# Volume per atom, shear modulus and transverse speed of sound across crystals that contain boron

The values in this table are volume per atom, shear modulus and transverse speed of sound for 8 crystals that contain boron, calculated in UPET at the PET-OMAD-S level. The mean atomic mass is listed for reference. It is fixed by the formula rather than computed.

| crystal | volume per atom (Å³) | shear modulus (GPa) | transverse speed of sound (km/s) | mean atomic mass (u) |
|---|---|---|---|---|
| ZnB12C2 (R-3m) | 7.71 | 191 | 7.80 | 14.6 |
| YScB4N6 (Cm) | 8.09 | 104 | 4.82 | 21.8 |
| GaB2P3 (I-4m2) | 14.04 | 79 | 4.65 | 30.7 |
| ZrNb2B6 (R-3m) | 9.39 | 195 | 5.39 | 38.0 |
| In3BN4 (P-43m) | 12.41 | 86 | 3.53 | 51.4 |
| Nb6B3C (Amm2) | 12.20 | 153 | 4.32 | 60.2 |
| Ga2BSbAs2 (I-4m2) | 21.00 | 39 | 2.64 | 70.3 |
| Ta3B2 (P4/mbm) | 12.39 | 164 | 3.30 | 112.9 |

If you compare mean atomic masses and transverse speeds of sound, the crystals with the higher mean atomic masses mostly have the lower transverse speeds of sound. ZrNb2B6 and YScB4N6 are a case where the trend breaks. Although ZrNb2B6 has the higher mean atomic mass, at 38.0 u versus 21.8 u, its transverse speed of sound is higher, at 5.39 km/s versus 4.82 km/s. At the top end of the transverse speed of sound column sits ZnB12C2 with 7.80 km/s. At the bottom end sits Ga2BSbAs2 with 2.64 km/s.